Calculated with r2SCAN+D3(BJ) in VASP 6.6.1, the density, effective electron mass and mean nearest-neighbour distance of 19 crystals of four elements are collected in the table below.

| crystal | structure | density (g/cm³) | electron mass (mₑ) | mean nearest-neighbour distance (Å) |
|---|---|---|---|---|
| Hg4TeSO8 | P2 | 7.246 | 0.338 | 1.8169 |
| Bi3SbTe3Se3 | Cm | 7.218 | 0.132 | 2.9160 |
| Bi2Sb2Te5Se | R3m | 6.994 | 0.163 | 3.0222 |
| BiSbTe2Se | Cm | 6.931 | 0.182 | 2.9709 |
| BiSb3Te5Se | Cm | 6.597 | 0.139 | 2.9434 |
| MgZnSn2O6 | R3 | 6.252 | 0.262 | 2.0201 |
| ZrSnSe3S | P3m1 | 5.256 | 0.440 | 2.6564 |
| In8TeSe4S3 | P3m1 | 5.191 | 0.136 | 2.6254 |
| In2Sb2SeS | Pm | 5.071 | 0.486 | 2.6439 |
| SbAsS2I2 | P2_1/m | 4.927 | 0.331 | 2.5856 |
| TiSnSe2S2 | P3m1 | 4.745 | 0.692 | 2.5430 |
| Ge3SnSe4S4 | P1 | 3.983 | 0.642 | 2.2917 |
| Al8Sb4AsP3 | I-4m2 | 3.663 | 0.238 | 2.4689 |
| Al2B2PN3 | Fmm2 | 3.165 | 0.322 | 1.7443 |
| BaP2H4O4 | Ccce | 3.117 | 0.719 | 1.5668 |
| AsP2H5O10 | P-1 | 2.970 | 0.933 | 1.2473 |
| Al2B2P3N | Fmm2 | 2.837 | 0.360 | 1.8692 |
| AlB4P2N3 | Cm | 2.296 | 0.523 | 1.5684 |
| H4CSN2 | P2_12_12 | 1.522 | 1.161 | 1.1409 |

Density and mean nearest-neighbour distance tend to rise together here, with some exceptions. Against the tendency, Hg4TeSO8 shows a higher density than In2Sb2SeS (7.246 g/cm³ vs. 5.071 g/cm³), while its mean nearest-neighbour distance is smaller (1.8169 Å vs. 2.6439 Å). For Hg4TeSO8 and Bi3SbTe3Se3, density is almost identical at 7.246 g/cm³ and 7.218 g/cm³, whereas mean nearest-neighbour distance differs clearly, at 1.8169 Å and 2.9160 Å. Of all entries, Hg4TeSO8 has the highest density at 7.246 g/cm³, while H4CSN2 has the lowest at 1.522 g/cm³. Of the crystals in the table, 4 contain nitrogen. Their mean density is 2.455 g/cm³, compared with 5.344 g/cm³ for the remainder.